Calculated surface energy and mean nearest-neighbour distance of films that contain cobalt

The surface energy and mean nearest-neighbour distance of 14 films that contain cobalt are shown below. They were computed with SevenNet at the SevenNet-0 level.

```
crystal        crystal structure    film  surface energy (J/m²)  mean nearest-neighbour distance (Å)
MnFeCo2(110)                P4mm   6.9 Å                  2.152                                2.414
TiCoSiGe(100)             Pmn2_1   7.6 Å                  1.116                                2.379
CoIr2(001)                  C2/c   4.3 Å                  1.484                                2.519
CoAuSb4(110)                P2/m   6.3 Å                  0.295                                2.586
CoNiSi2(001)                P2_1   4.4 Å                  1.044                                2.291
Co3Pt(111)            Cu3Au type   8.3 Å                  1.477                                2.477
MnCo(11-20)              WC type   4.9 Å                  2.246                                2.427
VCo2Si(110)              Heusler   6.0 Å                  1.480                                2.381
GaCo2Sn(110)              P4/mmm   6.4 Å                  1.040                                2.508
CoNiSi4(101)              P4/mmm   6.2 Å                  0.914                                2.287
CoCu(10-10)            NiAs type   4.3 Å                  1.685                                2.398
CoIrSi2(001)                P2_1  18.5 Å                  0.653                                2.351
AlGaCoRu(110)               P4mm   6.3 Å                  1.935                                2.478
TaCo2Mo(110)                Pmmm   6.5 Å                  1.938                                2.543
```

Knowing the mean nearest-neighbour distance of a crystal in this table says little about its surface energy. The mean nearest-neighbour distance of CoAuSb4(110) is 2.586 Å. This is the largest value in the table. The mean nearest-neighbour distance of CoNiSi4(101) is the smallest, at 2.287 Å.